**Table of lattice parameter a, density of states near the Fermi level and density for crystals of space group P4/mmm that contain carbon**

The table below lists lattice parameter a, density of states near the Fermi level and density for 8 crystals of space group P4/mmm that contain carbon, calculated with optB88-vdW in CP2K. The mean atomic mass is fixed by the formula and is not an output of the calculations.

| crystal | a (Å) | mean atomic mass (u) | DOS within 0.2 eV of the Fermi level (states/eV per atom) | density (g/cm³) |
|---|---|---|---|---|
| HfWCN | 3.19 | 97.1 | 0.5 | 14.50 |
| HfTaC2 | 3.22 | 95.9 | 0.3 | 13.55 |
| Hf2TaNbC4 | 3.22 | 84.9 | 0.3 | 12.01 |
| TaNbC2 | 3.18 | 74.5 | 0.3 | 10.94 |
| TaVC2 | 3.08 | 64.0 | 0.5 | 10.35 |
| HfTiC2 | 3.19 | 62.6 | 0.1 | 9.07 |
| Nb2CN | 3.16 | 53.0 | 0.5 | 7.85 |
| Ti2TaNbC4 | 3.12 | 52.2 | 0.3 | 8.09 |

The mean lattice parameter a is 3.21 Å for the 4 crystals that contain hafnium and 3.14 Å for the rest. There is a tendency for mean atomic mass and lattice parameter a to go up together, with some exceptions. The tendency does not hold for HfWCN and Hf2TaNbC4. Although HfWCN has the higher mean atomic mass, 97.1 u compared with 84.9 u, its lattice parameter a of 3.19 Å is smaller than the 3.22 Å of Hf2TaNbC4. A further exception is TaVC2 compared with Nb2CN. Although TaVC2 has a higher mean atomic mass (64.0 u versus 53.0 u), its lattice parameter a of 3.08 Å is smaller than the 3.16 Å found for Nb2CN. Whether all of these crystals can be made is not something these calculations can tell. Some exist only on paper.